Crystals that contain nitrogen: volume per atom and density

The volume per atom and density given here for 10 crystals that contain nitrogen are computed values. They come from PBEsol calculations carried out with VASP 6.6.1. The mean atomic mass is derived from the formula of each crystal. It is not an output of the calculations.

| crystal | structure | mean atomic mass (u) | volume per atom (Å³) | density (g/cm³) |
|---|---|---|---|---|
| Al2B2PN3 | P3m1 | 18.57 | 9.811 | 3.1 |
| YSc5N6 | C2/m | 33.14 | 11.727 | 4.7 |
| VCo2N3 | P-3m1 | 35.14 | 7.963 | 7.3 |
| SrAsNO2 | P4/mmm | 41.71 | 11.429 | 6.1 |
| HfTi3NbN5 | R3m | 48.50 | 9.971 | 8.1 |
| AlIn5N6 | P3m1 | 57.09 | 14.646 | 6.5 |
| ZrTaNb5N7 | Cm | 59.63 | 10.705 | 9.2 |
| Ta3Mo3C4N2 | P2 | 75.56 | 10.540 | 11.9 |
| Zr4Ru2N | Fd-3m | 83.01 | 16.463 | 8.4 |
| HfTaN2 | P3m1 | 96.86 | 13.603 | 11.8 |

Sorting by mean atomic mass roughly sorts the crystals by density as well. Where the mean atomic mass is higher, the density is usually higher. An example against the trend is SrAsNO2. Its mean atomic mass of 41.71 u exceeds the 35.14 u of VCo2N3. Its density of 6.1 g/cm³ is nonetheless lower than that of VCo2N3, which is 7.3 g/cm³. Despite heavier atoms, SrAsNO2 is less dense than VCo2N3. The larger volume per atom of SrAsNO2 is the cause. It amounts to 11.429 Å³, against 7.963 Å³ for VCo2N3, and density is mean atomic mass over volume per atom. Averaged over the 3 crystals that contain tantalum, the density is 11.0 g/cm³. Averaged over the rest, it is 6.3 g/cm³.